The table lists the minimum direct gap, ionisation energy and electron affinity of 17 films that contain carbon, calculated with PBE in VASP. All calculations were performed on structures relaxed with PBEsol.

```json
[
  {"crystal": "Si2GeC(11-20)", "crystal structure": "P3m1", "film": "6.9 Å", "minimum direct gap (eV)": 0.2, "ionisation energy (eV)": 4.6, "electron affinity (eV)": 4.43},
  {"crystal": "ScNbC2(10-10)", "crystal structure": "R-3m", "film": "3.7 Å", "minimum direct gap (eV)": 0.2, "ionisation energy (eV)": 3.5, "electron affinity (eV)": 3.36},
  {"crystal": "Zr4As4C(100)", "crystal structure": "I4/mmm", "film": "9.3 Å", "minimum direct gap (eV)": 0.3, "ionisation energy (eV)": 4.4, "electron affinity (eV)": 4.13},
  {"crystal": "ZrSiC2(10-10)", "crystal structure": "P6_3mc", "film": "14.3 Å", "minimum direct gap (eV)": 0.3, "ionisation energy (eV)": 3.2, "electron affinity (eV)": 2.99},
  {"crystal": "AlInTeC(11-20)", "crystal structure": "R3m", "film": "7.1 Å", "minimum direct gap (eV)": 0.6, "ionisation energy (eV)": 4.6, "electron affinity (eV)": 4.15},
  {"crystal": "Si7C(11-20)", "crystal structure": "P3m1", "film": "9.1 Å", "minimum direct gap (eV)": 0.7, "ionisation energy (eV)": 4.9, "electron affinity (eV)": 4.47},
  {"crystal": "Si3Ge2C(11-20)", "crystal structure": "P3m1", "film": "3.6 Å", "minimum direct gap (eV)": 0.7, "ionisation energy (eV)": 4.9, "electron affinity (eV)": 4.35},
  {"crystal": "Ge3C(11-20)", "crystal structure": "R3m", "film": "3.6 Å", "minimum direct gap (eV)": 0.8, "ionisation energy (eV)": 4.6, "electron affinity (eV)": 4.10},
  {"crystal": "Al2CS(11-20)", "crystal structure": "P3m1", "film": "5.2 Å", "minimum direct gap (eV)": 0.8, "ionisation energy (eV)": 4.5, "electron affinity (eV)": 3.71},
  {"crystal": "Si3Ge3SnC(010)", "crystal structure": "Cm", "film": "3.8 Å", "minimum direct gap (eV)": 0.8, "ionisation energy (eV)": 4.9, "electron affinity (eV)": 4.24},
  {"crystal": "Si2CN4(010)", "crystal structure": "P2_1/m", "film": "4.1 Å", "minimum direct gap (eV)": 0.9, "ionisation energy (eV)": 5.5, "electron affinity (eV)": 4.78},
  {"crystal": "SnGeSiC(11-20)", "crystal structure": "R3m", "film": "3.7 Å", "minimum direct gap (eV)": 1.0, "ionisation energy (eV)": 4.9, "electron affinity (eV)": 4.04},
  {"crystal": "Ge2SnC3(010)", "crystal structure": "Imm2", "film": "20.0 Å, H-capped", "minimum direct gap (eV)": 1.6, "ionisation energy (eV)": 4.2, "electron affinity (eV)": 2.70},
  {"crystal": "SiC(10-10)", "crystal structure": "P6_3mc", "film": "10.7 Å, H-capped", "minimum direct gap (eV)": 2.6, "ionisation energy (eV)": 5.0, "electron affinity (eV)": 2.43},
  {"crystal": "SnC(11-20)", "crystal structure": "wurtzite", "film": "7.1 Å, H-capped", "minimum direct gap (eV)": 2.6, "ionisation energy (eV)": 4.8, "electron affinity (eV)": 2.17},
  {"crystal": "KLaC2O6(100)", "crystal structure": "Pmn2_1", "film": "10.2 Å", "minimum direct gap (eV)": 3.5, "ionisation energy (eV)": 5.8, "electron affinity (eV)": 2.32},
  {"crystal": "BaCO3(100)", "crystal structure": "C2/m", "film": "13.5 Å", "minimum direct gap (eV)": 3.9, "ionisation energy (eV)": 5.3, "electron affinity (eV)": 1.37}
]
```

A larger minimum direct gap mostly goes with a higher ionisation energy. An exception is seen for Ge2SnC3(010) and Si7C(11-20): Ge2SnC3(010) has the larger minimum direct gap of the two (1.6 eV against 0.7 eV), yet its ionisation energy is lower (4.2 eV against 4.9 eV).